### Elastic constant C33, elastic constant C13 and elastic constant C11 of crystals that contain silicon

Calculations with PET-MAD-S 1.6 in UPET gave the elastic constant C33, elastic constant C13 and elastic constant C11 of 8 crystals that contain silicon. The table below shows the results.

| crystal | structure | C33 (GPa) | C13 (GPa) | C11 (GPa) |
|---|---|---|---|---|
| TaV2Si3C6 | P3m1 | 409.54 | 123 | 386.0 |
| Ti2MoSiC2 | P6_3mc | 290.31 | 141 | 307.4 |
| Si6SnC | R3m | 187.07 | 51 | 176.9 |
| Si5Ge3PbC3 | P3m1 | 177.79 | 68 | 136.7 |
| Y3Ag3SiPb2 | P-62m | 127.58 | 53 | 124.7 |
| NbSiSnC | P3m1 | 357.26 | 76 | 107.6 |
| Cu2HgSiS4 | I-42m | 90.49 | 62 | 100.6 |
| MgSiAsP | R3m | 127.41 | 34 | 83.0 |

Crystals with a higher elastic constant C33 mostly have a higher elastic constant C13 as well. Si6SnC and Cu2HgSiS4 are an exception. Si6SnC has the higher elastic constant C33 (187.07 GPa against 90.49 GPa). Yet its elastic constant C13 is lower, at 51 GPa against 62 GPa. Ti2MoSiC2 has the highest elastic constant C13 in the table (141 GPa). The lowest belongs to MgSiAsP (34 GPa).